The following table brings together 16 crystals that contain titanium, with volume per atom and shear modulus for each, as calculated with SevenNet-l3i5 in the program SevenNet 0.13.0.

```
crystal,structure,volume per atom (Å³),shear modulus (GPa)
RbK2Ti3P3Br6,P-62m,29.762,10.18
Ca3TiAs2C,P-6m2,22.820,13.77
Ti2FeS4,spinel,17.894,14.11
TiPbTeO2,P4/mmm,19.095,30.53
ZrHfTiGeO8,P2,12.870,44.54
TiTaW,Imma,17.101,54.08
HfTiSi2Ge2,C2,16.155,64.37
Ti3NbAl2C2,P-6m2,14.191,70.36
BaSrZrTiO6,Pmm2,14.081,71.72
Hf2TiMoSi4,Pm,15.817,73.21
ZrTiSi2,Pmc2_1,16.554,75.99
BaSrTiSnO6,Pmm2,13.626,81.61
Ba4TiNbSn2O12,I4/mmm,14.382,84.20
Sr2HfTiN4,C2/m,13.881,92.42
HfTiO4,I4_1md,11.700,95.08
Zr6HfTiN8,P2/m,11.902,122.60
```

The highest shear modulus in the table belongs to Zr6HfTiN8, at 122.60 GPa, while RbK2Ti3P3Br6 sits at the other end with 10.18 GPa. There is a general trend linking the two properties. Crystals whose shear modulus is higher mostly have a volume per atom that is smaller. The comparison between ZrTiSi2 and ZrHfTiGeO8 breaks the pattern. The shear modulus is 75.99 GPa for ZrTiSi2 and 44.54 GPa for ZrHfTiGeO8, but the volume per atom of ZrTiSi2, 16.554 Å³, is larger than the 12.870 Å³ found for ZrHfTiGeO8. Among the 6 entries that contain hafnium, the mean shear modulus is 82.04 GPa, while for the others it is 50.66 GPa.